Crystals that contain manganese: net spin moments per atom

Calculations with RPBE in SIESTA 5.4.2 provided the net spin moments per atom of the 11 crystals that contain manganese in the table. Atomic positions and cell parameters were taken from earlier relaxations with PBE. The mean atomic mass in the table is determined by the composition alone and is not an output of the calculations. These results do not show that every listed crystal can be prepared. Some of the structures are hypothetical.

| crystal | structure | mean atomic mass (u) | net moment per atom (μB) |
|---|---|---|---|
| MnFeCo2Ni4 | Pmm2 | 57.93 | 1.481 |
| MnFeNi3Pt3 | P-4m2 | 109.01 | 1.255 |
| LaMnO3 | R-3c | 48.37 | 0.800 |
| La2Mn2N3Cl3 | P-6m2 | 53.61 | 0.736 |
| Li2Mn3CoO8 | R-3m | 26.12 | 0.571 |
| ZrMn2 | cubic Laves | 67.03 | 0.545 |
| Ti2MnOs | Heusler | 85.23 | 0.155 |
| MnFePt2 | I-4m2 | 125.24 | 0.134 |
| SrMnO3 | I4/mcm | 38.11 | 0.000 |
| MnHgS2 | Cm | 79.91 | 0.000 |
| BaMnSbF | P4/nmm | 83.26 | 0.000 |

Within this table, the net spin moment per atom cannot be inferred from the mean atomic mass. The two show no clear trend. For the 3 crystals that contain iron, the mean net spin moment per atom is 0.957 μB. For the remaining crystals it is 0.351 μB.